This table contains 7 crystals of space group I-4. Their density and volume per atom were computed with LDA in SIESTA. The mean atomic mass listed in the table is obtained from the formula alone.

```
crystal      density (g/cm³)  mean atomic mass (u)  volume per atom (Å³)
CuAgHgSnSe4             6.56                100.83                 25.53
In2CdTe4                6.05                121.78                 33.41
Ga2CdTe4                5.91                108.89                 30.57
MgAg2GeTe4              5.64                102.88                 30.29
Al2CdTe4                5.21                 96.68                 30.81
Mg4ZrGeO8               3.67                 27.79                 12.57
Na4VO4                  2.27                 22.99                 16.83
```

As a rule, crystals whose density is higher also have a higher mean atomic mass. The tendency is not followed by CuAgHgSnSe4 and Ga2CdTe4. Although the density of CuAgHgSnSe4 is higher (6.56 g/cm³ against 5.91 g/cm³), its mean atomic mass is lower than that of Ga2CdTe4 (100.83 u against 108.89 u). The lower density of Ga2CdTe4 relative to CuAgHgSnSe4 is due to the larger volume per atom of Ga2CdTe4, 30.57 Å³ as opposed to 25.53 Å³, which more than offsets its heavier atoms. Values of density extend from 2.27 g/cm³, calculated for Na4VO4, up to 6.56 g/cm³, calculated for CuAgHgSnSe4. A mean density of 5.70 g/cm³ is found for the 4 crystals that contain tellurium. The others average 4.17 g/cm³.